### Calculated electron affinity and ionisation energy of films with (100) faces

All the values in the table below come from calculations, not measurements: WC in GPAW was used to work out the electron affinity and ionisation energy of 12 films with (100) faces. A separate method, r2SCAN, was used to relax the crystal structures before these calculations were run.

\begin{tabular}{lrrrr}
\hline
crystal & crystal structure & film & electron affinity (eV) & ionisation energy (eV) \\
\hline
SiGeO4(100) & Cmmm & 9.1 Å & 5.3 & 7.8 \\
TiWO5(100) & Pmn2\_1 & 5.7 Å & 5.5 & 7.0 \\
Cd3TeSeS(100) & Imm2 & 6.5 Å & 4.2 & 5.4 \\
Ga2In3As5(100) & Imm2 & 8.4 Å & 3.8 & 4.9 \\
Cd2TeSe(100) & P4/nmm & 8.3 Å & 3.9 & 4.9 \\
Al4InSb4P(100) & I-4 & 19.2 Å & 4.2 & 4.9 \\
P3N5(100) & Imm2 & 3.9 Å & 4.8 & 4.8 \\
BaH2(100) & Pnma & 9.9 Å & 2.1 & 4.7 \\
CdSn4Se5(100) & I4/m & 18.6 Å & 3.8 & 4.3 \\
Ga2AgAsSe2(100) & I-4m2 & 4.0 Å & 4.2 & 4.3 \\
Si2GeSnC2(100) & I-4m2 & 3.5 Å & 3.7 & 4.0 \\
RbO(100) & Immm & 10.4 Å & 1.0 & 2.1 \\
\hline
\end{tabular}

Of the crystals in the table, TiWO5(100) has the largest electron affinity, at 5.5 eV, and RbO(100) has the smallest, at 1.0 eV. There is a tendency here: the higher the ionisation energy, the larger the electron affinity. It does not hold for every pair. Not every pair follows this. The electron affinity of Ga2In3As5(100) (3.8 eV) is smaller than that of Ga2AgAsSe2(100) (4.2 eV), even though Ga2In3As5(100) has a higher ionisation energy, 4.9 eV against 4.3 eV. Cd3TeSeS(100) and P3N5(100) form another exception: Cd3TeSeS(100) has the higher ionisation energy (5.4 eV against 4.8 eV), yet its electron affinity of 4.2 eV is smaller than that of P3N5(100), which is 4.8 eV.